Computed density, mean nearest-neighbour distance, maximum atomic spin moment and band gap across crystals that contain oxygen

The table below lists the density, mean nearest-neighbour distance, maximum atomic spin moment and band gap of 6 crystals that contain oxygen, calculated with LAK in VASP 6.6.1.

| crystal | structure | density (g/cm³) | mean nearest-neighbour distance (Å) | max. spin moment of an atom (μB) | band gap (eV) |
|---|---|---|---|---|---|
| Sr2HfFeO6 | Fm-3m | 6.80 | 2.09 | 1.79 | 0.0 |
| LaMnO3 | cubic perovskite | 6.56 | 2.13 | 3.76 | 0.0 |
| Ba2WMoO6 | Fm-3m | 7.70 | 2.19 | 2.15 | 0.0 |
| Sr2CuWO6 | I4/m | 6.74 | 2.08 | 0.72 | 0.6 |
| Sr2LuFeO6 | Fm-3m | 6.41 | 2.09 | 2.75 | 0.9 |
| Gd2O3 | P6/mmm | 6.01 | 2.35 | 6.71 | 1.9 |

As a general tendency, a larger band gap goes with a lower density in this table. One exception: Sr2CuWO6 has the larger band gap (0.6 eV against 0.0 eV for LaMnO3), yet its density (6.74 g/cm³) is higher than that of LaMnO3 (6.56 g/cm³).